# The defect formation energy and maximum shift of a host atom of hydrogen interstitials

The following table gives calculated values for 17 hydrogen interstitials: the defect formation energy and maximum shift of a host atom, obtained with PBE in GPAW.

```
crystal    crystal structure                                                                      defect  defect formation energy (eV)  max. shift of a host atom (Å)
SiGe2C3                   Cm                                            H interstitial, cell of 37 atoms                         1.775                          0.092
La2TiBiO6                 R3                                            H interstitial, cell of 31 atoms                        -0.159                          0.509
MoSi2                 P6_222                                            H interstitial, cell of 28 atoms                         1.959                          0.150
Al2Ru                 I4/mmm                                            H interstitial, cell of 28 atoms                         0.892                          0.233
Si5Ge                   P2/m                                            H interstitial, cell of 25 atoms                         1.425                          0.445
Te                    P3_121                                            H interstitial, cell of 28 atoms                         0.929                          0.477
BaAg2Se2              I4/mmm                                            H interstitial, cell of 26 atoms                         1.405                          0.287
Si4Ge3C                 Amm2                                            H interstitial, cell of 33 atoms                        -0.984                          1.537
HfZn2            cubic Laves                                            H interstitial, cell of 25 atoms                        -0.118                          0.106
Tl3Br2Cl               P-6m2  H interstitial, −2.4% biaxial strain in the (0001) plane, cell of 25 atoms                         1.975                          0.302
ZnS              zinc blende                                            H interstitial, cell of 33 atoms                         2.400                          0.567
SiSn3O8                 Cmmm                                            H interstitial, cell of 25 atoms                         0.786                          0.305
Si                   diamond                                            H interstitial, cell of 33 atoms                         1.522                          0.435
Zn2SeS                   R3m                                            H interstitial, cell of 29 atoms                         2.070                          0.554
GePb             zinc blende                                            H interstitial, cell of 33 atoms                         0.825                          0.524
Ga3BAs4                P-43m                                            H interstitial, cell of 33 atoms                         0.814                          0.843
HfSiSe                P4/nmm                                            H interstitial, cell of 25 atoms                         0.945                          0.157
```

No clear connection between the defect formation energy and the maximum shift of a host atom can be read from this table. We consider neutral defects only, and the energies assume that atoms are exchanged with the pure elements.